## Calculated densities of states near the Fermi level for crystals that contain niobium

WC calculations in FLEUR supplied the densities of states near the Fermi level of the 9 crystals that contain niobium in the following table. Before these calculations, all structures were relaxed with PBE. Mean atomic masses were obtained from the formulae rather than computed.

| crystal | mean atomic mass (u) | DOS within 0.2 eV of the Fermi level (states/eV per atom) |
|---|---|---|
| Ti2TaNbRu4 (Pmmm) | 96.7 | 0.8 |
| TaNbGe2 (R-3m) | 104.8 | 0.7 |
| HfNbO4 (P-4m2) | 55.9 | 0.7 |
| NbNi3 (I4/mmm) | 67.2 | 0.4 |
| NbW7 (C2/m) | 172.5 | 0.4 |
| Ta2NbP3 (P-6) | 91.3 | 0.4 |
| BaNbO3 (cubic perovskite) | 55.6 | 0.3 |
| Sr2ZrNbO6 (P4/mmm) | 45.5 | 0.2 |
| NbVN2 (Pmm2) | 43.0 | 0.1 |

- On the whole, the density of states near the Fermi level is higher where the mean atomic mass is higher.
- The tendency fails for NbW7 relative to HfNbO4: the mean atomic mass is higher for NbW7 (172.5 u, as against 55.9 u), whereas the density of states near the Fermi level is lower (0.4 states/eV per atom, as against 0.7 states/eV per atom).
- Averaged over the 3 crystals that contain tantalum, the density of states near the Fermi level is 0.6 states/eV per atom, against 0.3 states/eV per atom for the others.